Table of maximum atomic spin moment and maximum gap near the Fermi level for point defects in crystals that contain zinc

In this exercise we look at 9 point defects in crystals that contain zinc. Their maximum atomic spin moment and maximum gap near the Fermi level were calculated with PBE, using GPAW, and are listed in the table.

| crystal | crystal structure | defect | max. spin moment of an atom (μB) | max. gap near the Fermi level (eV) |
|---|---|---|---|---|
| Na2MnZnSb2 | P-4m2 | Zn vacancy, cell of 23 atoms | 3.604 | 0.26 |
| TiZnO3 | Pna2_1 | Al-doped, cell of 40 atoms | 0.099 | 2.78 |
| ZnAl2Se4 | I-4 | Al vacancy (site 1 of 2), cell of 34 atoms | 0.198 | 0.48 |
| ZnAl6SnN8 | Pm | C-doped, cell of 32 atoms | 0.091 | 2.24 |
| MnZn4Te5 | Cm | Mn-on-Te antisite (site 3 of 5), cell of 30 atoms | 4.070 | 0.31 |
| ZnIn2O4 | spinel | In vacancy, cell of 27 atoms | 0.267 | 0.91 |
| ZnIn2S4 | spinel | Zn-on-In antisite, cell of 28 atoms | 0.067 | 1.00 |
| MgZn3O4 | P-43m | Cu-doped, cell of 32 atoms | 0.578 | 0.43 |
| ZnSe | wurtzite | 5.56% Fe, +2% biaxial strain in the (0001) plane | 3.173 | 0.73 |

In most cases, a crystal with a larger maximum gap near the Fermi level has a smaller maximum atomic spin moment. Compare Al-doped TiZnO3 with the Zn-on-In antisite in ZnIn2S4. The maximum gap near the Fermi level of Al-doped TiZnO3 is larger (2.78 eV against 1.00 eV), while its maximum atomic spin moment is larger (0.099 μB against 0.067 μB). Of all the crystals listed, Al-doped TiZnO3 has the largest maximum gap near the Fermi level (2.78 eV) and the Zn vacancy in Na2MnZnSb2 the smallest (0.26 eV).